## The lattice parameters a of crystals with the zinc-blende structure

Here we summarize PBEsol+D3(BJ) calculations in VASP of the lattice parameters a for 15 crystals with the zinc-blende structure. Unlike the other columns, the mean atomic mass is taken from the formula rather than calculated.

```
crystal  mean atomic mass (u)  a (Å)
GaN                     41.87   4.47
CoO                     37.47   4.33
MgS                     28.18   5.60
GaSb                    95.74   6.04
HfN                     96.25   4.83
BAs                     42.87   4.74
CdS                     72.23   5.78
BN                      12.41   3.59
ZnS                     48.72   5.31
SnTe                   123.16   7.05
AuW                    190.41   5.70
GaAs                    72.32   5.61
SiC                     20.05   4.33
GdO                     86.62   5.26
ZnSe                    72.18   5.58
```

The lattice parameter a spans from 3.59 Å for BN to 7.05 Å for SnTe. If you sort the crystals by mean atomic mass, the lattice parameter a mostly increases along with it, though a few crystals break the pattern. The trend does not hold for HfN and MgS. With 96.25 u against 28.18 u, HfN has the higher mean atomic mass, and still its lattice parameter a, at 4.83 Å, is smaller than that of MgS, at 5.60 Å. The mean lattice parameter a is 4.30 Å for the 3 crystals that contain nitrogen and 5.44 Å for all others.